For 10 crystals of space group P-6m2, the table gives the formation energy and volume per atom as obtained from PBEsol calculations carried out with Quantum ESPRESSO 7.5. No calculation enters the mean atomic mass. It follows from the formula of each crystal.

<table>
<tr><th>crystal</th><th>mean atomic mass (u)</th><th>formation energy (eV/atom)</th><th>volume per atom (Å³)</th></tr>
<tr><td>Zr5MoN6</td><td>53</td><td>-1.621</td><td>11.426</td></tr>
<tr><td>Nb4P2O</td><td>64</td><td>-0.945</td><td>15.370</td></tr>
<tr><td>Ta3W2N5</td><td>98</td><td>-0.934</td><td>10.396</td></tr>
<tr><td>TiTaAlC</td><td>67</td><td>-0.716</td><td>13.791</td></tr>
<tr><td>Pt4SiGe</td><td>147</td><td>-0.358</td><td>14.883</td></tr>
<tr><td>Ti12In2SiSn</td><td>59</td><td>-0.289</td><td>16.850</td></tr>
<tr><td>Ta2Nb3C5</td><td>70</td><td>-0.227</td><td>11.323</td></tr>
<tr><td>Ni2AsBr</td><td>68</td><td>-0.120</td><td>15.757</td></tr>
<tr><td>CaYMg4</td><td>38</td><td>-0.096</td><td>26.321</td></tr>
<tr><td>ScTi6V</td><td>48</td><td>0.099</td><td>16.866</td></tr>
</table>

The formation energy ranges from -1.621 eV/atom for Zr5MoN6 to 0.099 eV/atom for ScTi6V. As a rule, though not always, a crystal with a larger volume per atom also has a higher formation energy. An exception is found in Nb4P2O and Ta2Nb3C5, where the crystal with the larger volume per atom, Nb4P2O (15.370 Å³ against 11.323 Å³), has the lower formation energy, -0.945 eV/atom against -0.227 eV/atom. One more exception involves Zr5MoN6 and Ta3W2N5. If we compare the two, the volume per atom of Zr5MoN6 is larger, 11.426 Å³ against 10.396 Å³. Its formation energy, however, is lower: -1.621 eV/atom for Zr5MoN6 and -0.934 eV/atom for Ta3W2N5. Zr5MoN6 and Ta2Nb3C5 have nearly the same volume per atom (11.426 Å³ and 11.323 Å³), but clearly different values of formation energy, -1.621 eV/atom and -0.227 eV/atom.